**Tabulated defect formation energy, maximum shift of a host atom and density of states near the Fermi level of point defects in crystals that contain gallium**

Listed below are 14 point defects in crystals that contain gallium together with their defect formation energy, maximum shift of a host atom and density of states near the Fermi level. These values were obtained from r2SCAN calculations in the unnamed code.

| crystal | crystal structure | defect | defect formation energy (eV) | max. shift of a host atom (Å) | DOS within 0.4 eV of the Fermi level (states/eV per atom) |
|---|---|---|---|---|---|
| Al2Ga4PN5 | P3m1 | N vacancy (site 3 of 5), cell of 35 atoms | 3.5 | 0.512 | 0.10 |
| YGa3Pt | I-4m2 | Pt-on-Ga antisite (5-fold site), cell of 25 atoms | −0.4 | 0.289 | 0.40 |
| Hf3GaC | Cmcm | Hf interstitial, cell of 31 atoms | 5.8 | 0.807 | 0.47 |
| GaFe3Co4 | P4/mmm | Ga-on-Co antisite, cell of 32 atoms | 0.9 | 0.089 | 0.28 |
| SrGa2Au2 | P4/nmm | C interstitial, cell of 31 atoms | 2.7 | 0.462 | 0.37 |
| Ga5Fe3Co8 | R-3m | Ga-on-Fe antisite (site 1 of 2), cell of 48 atoms | 0.6 | 0.023 | 0.52 |
| GaIn2Sb3 | P3m1 | In vacancy (site 1 of 2), cell of 23 atoms | 2.7 | 0.396 | 0.34 |
| Nb3Ga | Pm-3n | Nb vacancy, cell of 31 atoms | 1.9 | 0.228 | 1.05 |
| LaGa3Cu | I4mm | Ga vacancy (5-fold site), cell of 24 atoms | 1.9 | 0.157 | 0.37 |
| AlGa | Pm | Ga vacancy (next to 5 Al and 7 Ga), cell of 31 atoms | 0.0 | 0.156 | 0.34 |
| Ga4In2Sb3P3 | Pmm2 | Ga-on-Sb antisite (site 2 of 2), cell of 24 atoms | 1.0 | 0.221 | 0.16 |
| GaNi7P2 | I4/mmm | Ni vacancy (10-fold site), cell of 49 atoms | 1.0 | 0.056 | 0.52 |
| LaMgGa | P-62m | Mg-on-La antisite, cell of 27 atoms | 1.4 | 0.104 | 0.41 |
| LaGa3Pd2 | P6/mmm | Ga vacancy, cell of 35 atoms | 1.5 | 0.076 | 0.42 |

The largest maximum shift of a host atom in the table belongs to the Hf interstitial in Hf3GaC (0.807 Å). The smallest belongs to the Ga-on-Fe antisite in Ga5Fe3Co8 (0.023 Å). In general, crystals with a higher defect formation energy also have a larger maximum shift of a host atom, although the relation is not strict. One exception is the Ga vacancy in LaGa3Pd2, compared with the Pt-on-Ga antisite in YGa3Pt. Although the defect formation energy of the Ga vacancy in LaGa3Pd2 is higher (1.5 eV against −0.4 eV), its maximum shift of a host atom (0.076 Å) is smaller than that of the Pt-on-Ga antisite in YGa3Pt (0.289 Å). The results for the Ni vacancy in GaNi7P2 and the Ga vacancy in AlGa do not follow the tendency either. The Ni vacancy in GaNi7P2 shows the higher defect formation energy of the two (1.0 eV compared with 0.0 eV), whereas its maximum shift of a host atom, at 0.056 Å, is smaller than the value of 0.156 Å obtained for the Ga vacancy in AlGa. Only neutral defects are considered here. Atoms added or removed are exchanged with the pure elements.